## Computed values: formation energy and minimum direct gap of crystals of three elements

Below you will find 16 crystals of three elements. Their formation energy and minimum direct gap were calculated with PBEsol, and GPAW 26.7.0 was the program used.

| crystal | structure | formation energy (eV/atom) | minimum direct gap (eV) |
|---|---|---|---|
| CdZnS2 | P6_3mc | −0.706 | 1.300 |
| MgSiN2 | R3m | −0.900 | 1.540 |
| Mg3ZnO4 | Pm-3m | −2.422 | 3.364 |
| Ba3PbS4 | Pm-3m | −1.716 | 1.635 |
| Ca2TeSe | P4/mmm | −1.814 | 1.434 |
| Rb2SeBr6 | Fm-3m | −1.103 | 1.944 |
| Al3As2N | I-4m2 | −0.478 | 0.230 |
| AlBi3O6 | R3 | −1.581 | 2.328 |
| Pb3SeS2 | P31m | −0.418 | 1.084 |
| YAs3O8 | Cm | −1.601 | 1.869 |
| LiCuCl2 | P4/mmm | −0.792 | 1.469 |
| Pb2TeSe | Cm | −0.440 | 0.359 |
| CuBiS2 | Pnma | −0.326 | 0.673 |
| NaBF4 | Cmcm | −2.965 | 8.222 |
| BaCa2F6 | P-3m1 | −3.865 | 6.864 |
| CdPbSe2 | Cm | −0.409 | 1.242 |

The largest minimum direct gap belongs to NaBF4, at 8.222 eV. At the other end sits Al3As2N, whose minimum direct gap of 0.230 eV is the smallest in the table. As a general pattern, the formation energy tends to be lower where the minimum direct gap is larger. Some crystals may not follow it. Not every pair follows it. Compare Rb2SeBr6 and Ca2TeSe: the minimum direct gap of Rb2SeBr6 is 1.944 eV, that of Ca2TeSe is 1.434 eV, but for the formation energy we find −1.103 eV/atom for Rb2SeBr6 and −1.814 eV/atom for Ca2TeSe, so the formation energy of Rb2SeBr6 is higher.